This table covers 7 crystals of three elements. For each one it gives the formation energy and volume per atom. We calculated these with SevenNet-l3i5+D3(BJ), using SevenNet.

```
crystal,formation energy (eV/atom),volume per atom (Å³)
H8Se3C16 (P2_12_12_1),0.11,11.1
LiCdN (P2_1/c),-0.02,13.4
MgSnO2 (P4mm),-1.80,16.6
CaSnO3 (cubic perovskite),-2.18,13.2
TiSi2O6 (C222),-2.84,15.8
MgHfO3 (P4mm),-2.91,13.6
ZrSiO4 (P-6m2),-2.92,23.9
```

There is a trend in the table. Crystals with a larger volume per atom tend to have a lower formation energy. MgSnO2 and MgHfO3 go against this trend. The volume per atom of MgSnO2 is larger (16.6 Å³ against 13.6 Å³). But its formation energy is higher (-1.80 eV/atom against -2.91 eV/atom). The highest formation energy belongs to H8Se3C16, with 0.11 eV/atom. The lowest formation energy belongs to ZrSiO4, with -2.92 eV/atom.